This table gives calculated maximum atomic spin moment, distance to the site's neighbours and change in volume per atom for 12 point defects in crystals that contain zinc. The method is r2SCAN, and the program is VASP.

| crystal | crystal structure | defect | max. spin moment of an atom (μB) | mean distance to neighbours (Å) | change in volume (%) |
|---|---|---|---|---|---|
| ZnO | P6_3mc | 25% Cu | 0.619 | 1.973 | -0.99 |
| MgZnO2 | Cm | 25% Ni | 1.687 | 1.969 | -0.29 |
| MgZn2Cd3O6 | P3m1 | 16.7% Cu | 0.695 | 2.017 | -0.18 |
| Zn2Sn3O8 | P6_3mc | N-doped, cell of 26 atoms | 0.553 | 2.091 | 0.33 |
| Zn3MoN4 | Pmn2_1 | C-doped, cell of 32 atoms | 0.256 | 2.024 | 0.54 |
| MgZn3O4 | Pmc2_1 | 6.25% N | 0.536 | 2.002 | 0.66 |
| MgZnMo2O8 | P2 | Ta-doped, cell of 24 atoms | 0.128 | 1.921 | 0.84 |
| Rb2ZnNiCl6 | P-3m1 | Cs-doped, cell of 30 atoms | 1.578 | 3.625 | 1.25 |
| MgZn2O3 | Imm2 | 25% Mn | 4.410 | 2.040 | 1.86 |
| MgZn4CdO6 | P3m1 | 25% Mn | 4.435 | 2.037 | 2.16 |
| Mg3ZnO4 | C2/m | Au-doped, cell of 32 atoms | 0.510 | 2.288 | 3.07 |
| Cs2MgZnF6 | Fm-3m | Sb-doped, cell of 40 atoms | 0.404 | 2.368 | 5.17 |

The maximum atomic spin moment ranges from 0.128 μB for Ta-doped MgZnMo2O8 to 4.435 μB for MgZn4CdO6 with 25% Mn. In this table, the change in volume per atom and the maximum atomic spin moment show no clear relation.